The following table contains calculated change in volume per atom and distance to the site's neighbours for 16 point defects in crystals that contain silicon. The calculations used PBEsol as implemented in CP2K 2026.2.

| crystal | crystal structure | defect | change in volume (%) | mean distance to neighbours (Å) |
|---|---|---|---|---|
| ZrTiSi2Ge2 | P2 | 25% Hf | 1.375 | 2.8379 |
| LaTiSi2 | Pmc2_1 | 25% Nb | -0.108 | 2.6736 |
| ZrCuSiAs | P4/nmm | 12.5% Ni | -0.817 | 2.6607 |
| Si3Sn | P2/m | 16.7% P | -1.388 | 2.4986 |
| SiGePbC | P3m1 | 12.5% As, −2.4% biaxial strain in the (0001) plane | 0.869 | 2.4586 |
| Si7Sn | P-4m2 | 14.3% Ga | 1.874 | 2.4393 |
| Si5Sn | P3m1 | 20% Ga | 2.232 | 2.4388 |
| CoSi2 | R-3m | Pd-doped, −1% biaxial strain in the (111) plane, cell of 24 atoms | 1.875 | 2.4298 |
| Si7Ge | Pm | Ga-doped, cell of 32 atoms | 0.281 | 2.4089 |
| Si9Ge5 | Imm2 | 11.1% P | -0.968 | 2.3501 |
| Co3NiSi8 | Pmmm | Fe-doped, cell of 24 atoms | 0.259 | 2.2994 |
| Si5GeC4 | I-4m2 | 12.5% P | 7.873 | 2.2416 |
| TiSiC2 | P6_3mc | 25% Sb | 6.779 | 2.1652 |
| SiC | R-3m | 12.5% Ga | 1.616 | 2.0152 |
| Si | R-3 | 12.5% C, −1% biaxial strain in the (0001) plane | -12.305 | 1.9657 |
| Si2GeN4 | R3m | O-doped, cell of 28 atoms | 1.552 | 1.9656 |

The change in volume per atom is largest for Si5GeC4 with 12.5% P, at 7.873 %, and smallest for Si with 12.5% C, at -12.305 %. In this table the change in volume per atom and the distance to the site's neighbours show no clear relation. For the 4 crystals that contain carbon, the change in volume per atom averages 4.284 %. The remaining crystals average -0.511 %.